**Computed lattice parameter c, mean nearest-neighbour distance, band gap and density of selected crystals of space group R-3 that contain oxygen**

This table collects calculated lattice parameter c, mean nearest-neighbour distance, band gap and density for 14 crystals of space group R-3 that contain oxygen. All values come from AM05 calculations carried out in SIESTA 5.4.2.

```
crystal	c (Å)	mean nearest-neighbour distance (Å)	band gap (eV)	density (g/cm³)
CdGeO3	14.981	1.98	1.4	6.668
K2LiOs2O6	18.216	2.14	0.0	6.124
AlCoO3	12.840	1.87	1.0	5.205
La2AlBiO6	13.679	2.07	1.9	7.313
Sc2GaInO6	15.169	2.05	3.2	5.002
ScInO3	15.369	2.07	2.8	5.181
CdTiO3	14.852	1.95	3.0	5.835
Li2NbBiO6	14.507	1.99	1.0	5.884
La2CdSiO6	13.228	1.97	3.7	6.924
Na2LiOs2O6	17.323	2.05	0.0	7.305
La2O3	16.660	2.38	3.7	5.792
YAlO3	14.323	1.98	4.8	4.825
In2CdSiO6	13.315	1.92	1.1	6.721
Y2CdSiO6	12.941	1.94	3.5	5.874
```

- A larger mean nearest-neighbour distance generally goes with a larger lattice parameter c in this table, with some exceptions.
- The tendency does not hold for La2AlBiO6 and CdGeO3. With a mean nearest-neighbour distance of 2.07 Å, La2AlBiO6 exceeds CdGeO3 (1.98 Å), while its lattice parameter c of 13.679 Å is smaller than the 14.981 Å of CdGeO3.
- A further exception is found in ScInO3 and Na2LiOs2O6. Although the mean nearest-neighbour distance of ScInO3 is larger, at 2.07 Å compared with 2.05 Å, its lattice parameter c (15.369 Å) is smaller than that of Na2LiOs2O6 (17.323 Å).
- Of the crystals listed, K2LiOs2O6 has the largest lattice parameter c, at 18.216 Å, and AlCoO3 the smallest, at 12.840 Å.

Measured band gaps are usually larger than those obtained with AM05.